## Point defects in crystals that contain tantalum: distance to the site's neighbours and change in volume per atom

Each row of the table is one of 15 point defects in crystals that contain tantalum. The columns give the distance to the site's neighbours and change in volume per atom. These are results of PET-OMat-S calculations in UPET.

\begin{tabular}{lrrrr}
\hline
crystal & crystal structure & defect & mean distance to neighbours (Å) & change in volume (\%) \\
\hline
TaNbAsP & Pc & 25\% O & 2.4654 & -4.31 \\
TaMo & Cmmm & 25\% Fe & 2.7695 & -3.41 \\
TaVC2 & I4\_1/amd & Mn-doped, cell of 32 atoms & 2.1226 & -1.45 \\
TaNbC2 & P-6m2 & Mo-doped, cell of 32 atoms & 2.1352 & -0.64 \\
MgTa2O6 & P4\_2/mnm & Mo-doped, cell of 36 atoms & 1.9946 & -0.37 \\
Ta2C & CdI2 type & N-doped, cell of 27 atoms & 2.1972 & -0.32 \\
Ta5Si3 & I4/mcm & 5\% Nb & 2.5764 & 0.05 \\
Ta3VO10 & Pm & 5\% N & 2.0193 & 0.61 \\
TaNbP2 & Cm & 12.5\% Si & 2.6045 & 0.78 \\
TaWMo3P5 & P3m1 & 6.67\% Se & 2.5669 & 0.89 \\
Ta3Nb3As2P4 & Cm & 16.7\% Hf & 2.6120 & 0.99 \\
HfTaCr4N6 & P3m1 & 25\% Ru & 2.2828 & 2.24 \\
Ta4NbVC4 & C2/m & 25\% Zr & 2.2637 & 3.06 \\
Ta3Nb2N5 & Amm2 & 10\% S & 2.3649 & 4.39 \\
TiTaNbC3 & P3m1 & 16.7\% P & 2.5877 & 7.68 \\
\hline
\end{tabular}

For these crystals, knowing the distance to the site's neighbours does not help to guess the change in volume per atom.